# Outward shift of the neighbours and maximum shift of a host atom in point defects in crystals that contain bismuth, calculated values

The table holds 16 point defects in crystals that contain bismuth. It lists their outward shift of the neighbours and maximum shift of a host atom. UPET was used to compute these with PET-OMAD-S.

```
crystal     crystal structure                                                       defect  mean outward shift of neighbours (Å)  max. shift of a host atom (Å)
BaHfBiSb                  R3m                          Ba-on-Hf antisite, cell of 28 atoms                                 0.331                          0.362
PtBiTe                  P2_13                          Te-on-Pt antisite, cell of 24 atoms                                 0.222                          0.263
Zn2BiSbO6                 R-3                                 Zn vacancy, cell of 39 atoms                                 0.127                          0.263
CaZnBiF                P4/nmm                          Ca-on-Zn antisite, cell of 32 atoms                                 0.124                          0.199
BiSb3Te5Se                  –            Sb vacancy (site 2 of 3), sheet, cell of 19 atoms                                 0.050                          1.776
Bi4P2Te5Se               P3m1                   Bi vacancy (site 2 of 4), cell of 35 atoms                                −0.008                          0.191
Nb6BiSb                  Pm-3                          Nb-on-Sb antisite, cell of 32 atoms                                −0.014                          0.018
KZnBi                  P4/nmm                                 Zn vacancy, cell of 23 atoms                                −0.027                          0.098
Ge2BiSbTe5                 Cm                   Te vacancy (site 4 of 5), cell of 35 atoms                                −0.047                          0.464
PdBi                NiAs type                                 Pd vacancy, cell of 31 atoms                                −0.052                          0.065
AgBiSe2                  R-3m                          Ag-on-Bi antisite, cell of 28 atoms                                −0.071                          0.108
In3Bi2Sb                 Pmm2                   In vacancy (site 3 of 4), cell of 23 atoms                                −0.072                          0.271
BiSbTe3                     –  Te vacancy (next to 2 Bi and 1 Sb), sheet, cell of 19 atoms                                −0.073                          0.157
Bi2TeSe2                    –                   Se-on-Te antisite, sheet, cell of 35 atoms                                −0.097                          0.102
GaBi              zinc blende                          Ga-on-Bi antisite, cell of 32 atoms                                −0.274                          0.274
Ga2BiSb                   R3m                                 Bi vacancy, cell of 27 atoms                                −0.409                          0.790
```

Of all crystals here, the Ba-on-Hf antisite in BaHfBiSb has the largest outward shift of the neighbours. Its value is 0.331 Å. The smallest outward shift of the neighbours is that of the Bi vacancy in Ga2BiSb, at −0.409 Å. There is no clear trend of the outward shift of the neighbours with the maximum shift of a host atom in this table.